### Calculated layer spacing and effective hole mass: sheets that contain molybdenum

Each row is one of 7 sheets that contain molybdenum, with its layer spacing and effective hole mass as calculated with r2SCAN+rVV10 in VASP 6.6.1.

| crystal | form | layer spacing (Å) | hole mass (mₑ) |
|---|---|---|---|
| MoTe2 | 3 layers | 7.1525 | 1.8 |
| WMoO6 | 2 layers | 6.9767 | 1.2 |
| MoO3 | 2 layers | 6.9437 | 1.2 |
| WMoSe4 | 2 layers | 6.5846 | 1.3 |
| MoSe2 | 2 layers | 6.5728 | 1.4 |
| Mo2SeS3 | 3 layers | 6.3395 | 0.9 |
| Hg2MoO4 | 2 layers | 5.8743 | 0.8 |

Broadly, crystals with a larger effective hole mass also have a larger layer spacing, though not every pair follows this. Not every pair fits. With 1.4 mₑ, MoSe2 has a larger effective hole mass than WMoO6 (1.2 mₑ), and still its layer spacing of 6.5728 Å is smaller than that of WMoO6, 6.9767 Å. If we look down the layer spacing column, MoTe2 has the largest layer spacing, 7.1525 Å, while Hg2MoO4 has the smallest layer spacing, 5.8743 Å.